## Table of calculated band gap, minimum optical phonon frequency and effective electron mass: crystals that contain magnesium

This memo collects calculated band gap, minimum optical phonon frequency and effective electron mass for 19 crystals that contain magnesium. The calculations were run with PBE in the unnamed code.

| crystal | structure | band gap (eV) | min. optical phonon at Γ (cm⁻¹) | electron mass (mₑ) |
|---|---|---|---|---|
| MgBe3O4 | I-42m | 5.7 | 338.1 | 0.5 |
| Mg2SiSnN4 | I-4 | 2.0 | 224.2 | 0.3 |
| MgGeN2 | Pna2_1 | 2.6 | 159.6 | 0.2 |
| MgSnO3 | R-3 | 2.6 | 147.6 | 0.3 |
| Mg4Zn3O7 | C2/m | 2.1 | 127.7 | 0.3 |
| MgCdSn2O6 | R3 | 1.6 | 109.6 | 0.2 |
| MgZrSeC | P3m1 | 1.0 | 102.4 | 1.0 |
| Mg2TeSe | P-6m2 | 1.2 | 101.1 | 0.3 |
| Mg2ZrTiS6 | R3 | 1.1 | 90.4 | 1.4 |
| MgGeP2 | Pna2_1 | 1.4 | 76.6 | 0.5 |
| Mg4Bi2O9 | P-3c1 | 1.2 | 67.8 | 0.3 |
| Ca3Mg3N4 | P2/m | 0.3 | 57.9 | 0.1 |
| Mg3Zn3N4 | P2/m | 0.9 | 41.6 | 0.2 |
| MgZr4ZnO10 | Amm2 | 4.3 | 38.1 | 1.8 |
| Mg6TeSe5 | P3m1 | 1.6 | 27.9 | 0.2 |
| Mg3ZnHg2S6 | P3m1 | 1.0 | 21.1 | 0.2 |
| BaSr2MgGe2O8 | P-3m1 | 3.8 | -100.6 | 0.4 |
| Li2MgNb2O7 | I4/mmm | 1.6 | -227.7 | 0.4 |
| Mg2ZrTiO6 | I4/m | 2.6 | -262.8 | 0.4 |

The minimum optical phonon frequency ranges from -262.8 cm⁻¹ for Mg2ZrTiO6 to 338.1 cm⁻¹ for MgBe3O4. There is no clear connection between the minimum optical phonon frequency and the band gap of these crystals. With PBE, calculated band gaps tend to come out smaller than the measured values. For reading the phonon table: a negative frequency is an imaginary one, and its presence means that this form of the structure is not stable.